Overview of the calculated volume per atom and density of crystals that contain carbon

For 16 crystals that contain carbon, the volume per atom and density were calculated with MS-B86bl using VASP 6.6.1, and the results are given in the table. The mean atomic mass is not a result of the calculations but follows directly from the chemical formula.

```
crystal           volume per atom (Å³)  mean atomic mass (u)  density (g/cm³)
SiC (P3m1)                       10.48                    20            3.177
ZnCd2C3N6 (C2/m)                 12.81                    34            4.432
Ni2BC (C2/m)                      8.13                    35            7.162
TaC (rock salt)                  11.09                    96           14.451
Zn2CdC3N6 (C2/m)                 11.86                    30            4.239
YInCO (P6_3mc)                   15.92                    58            6.043
Y6Al2C (Fm-3m)                   25.74                    67            4.296
Ni2BC (Amm2)                      8.02                    35            7.261
HfTaVC3 (Imm2)                   10.86                    74           11.374
TaMo3C4 (Pm-3m)                  10.53                    65           10.184
HfTaNbC3 (Imm2)                  11.51                    81           11.747
HfTaMoC3 (Imm2)                  11.20                    82           12.141
ZnCN2 (R-3m)                     11.02                    26            3.970
TaMoC2 (P4/mmm)                  10.72                    75           11.652
YGaCO (P6_3mc)                   13.84                    47            5.598
Ta3MoC4 (Pm-3m)                  10.90                    86           13.075
```

Values of the density range from 3.177 g/cm³ for SiC to 14.451 g/cm³ for TaC. In most cases, the density is higher where the mean atomic mass is higher.

One deviation is seen for Y6Al2C compared with Ni2BC (Amm2): the mean atomic mass is higher for Y6Al2C (67 u) than for Ni2BC (Amm2) (35 u), whereas the density of Y6Al2C (4.296 g/cm³) is lower than that of Ni2BC (Amm2) (7.261 g/cm³). For Y6Al2C, a higher mean atomic mass is found than for Ni2BC (Amm2), yet its density is lower. Its atoms take up more room, at 25.74 Å³ against 8.02 Å³, and this accounts for the difference.